## Calculated Young's modulus and volume per atom of crystals that contain carbon

For 16 crystals that contain carbon we collect here the Young's modulus and volume per atom, obtained from calculations with PET-OMAD-S in UPET 0.3.1.

```
crystal	structure	Young's modulus (GPa)	volume per atom (Å³)
Ti4Mo4C5	Cm	283.3	11.8
Nb2WCN2	P3m1	502.1	10.6
Nb4CN3	R-3m	355.2	10.7
CdCN2	R-3m	60.1	13.1
ZrHf4NbC2N4	Amm2	390.9	11.6
HfTaC2	P4/nmm	418.7	11.5
BaBC7	Amm2	203.7	12.9
Zn4PC4N7	P1	52.0	14.0
Ti2MoCN2	Imm2	387.3	9.7
B3PC6N2	P1	740.5	6.6
TiTaNbCN2	Pm	346.1	11.1
MoSi4C5	P3m1	296.5	10.8
Zn2P3C2N	Cc	35.0	20.0
Hf4SiC	Imma	93.5	18.7
TaWC	P3m1	314.1	12.9
Si4GeC	P3m1	144.6	17.0
```

Of the crystals in the table, B3PC6N2 has the highest Young's modulus, at 740.5 GPa, and Zn2P3C2N the lowest, at 35.0 GPa. There is a general tendency for the volume per atom to be smaller where the Young's modulus is higher. The tendency breaks down for ZrHf4NbC2N4 and MoSi4C5: ZrHf4NbC2N4 has the higher Young's modulus of the two (390.9 GPa against 296.5 GPa), yet its volume per atom (11.6 Å³) is larger than that of MoSi4C5 (10.8 Å³).

These results say nothing about whether the crystals can all be made. Some of them exist only on paper.